**On the Fermi velocity and density of states near the Fermi level of crystals that contain arsenic**

The following table contains the Fermi velocity and density of states near the Fermi level of 6 crystals that contain arsenic. These values were obtained by calculation with optB88-vdW, run in VASP. Prior to these calculations, PBE had been used to relax the crystal structures. The mean atomic mass did not come from the calculations. It was obtained directly from the formula of each crystal.

```
crystal           mean atomic mass (u)  mean Fermi velocity (×10⁵ m/s)  DOS within 0.2 eV of the Fermi level (states/eV per atom)
MgIrAs2 (R3m)                    91.59                            4.65                                                        0.5
HfVAsP (Imm2)                    83.83                            1.97                                                        0.7
TaVAsP (Imm2)                    84.45                            2.55                                                        0.4
NiSnAs2 (R3m)                    81.81                            5.13                                                        0.6
NbVAsP (Imm2)                    62.44                            2.48                                                        0.3
CrAs (NiAs type)                 63.46                            3.99                                                        0.6
```

Within this table, the density of states near the Fermi level showed no consistent dependence on the mean atomic mass. For NbVAsP and CrAs, the mean atomic mass was close (62.44 u and 63.46 u), whereas the density of states near the Fermi level was not: 0.3 states/eV per atom for NbVAsP and 0.6 states/eV per atom for CrAs. No crystal in the table exceeded HfVAsP in density of states near the Fermi level (0.7 states/eV per atom), and none fell below NbVAsP (0.3 states/eV per atom).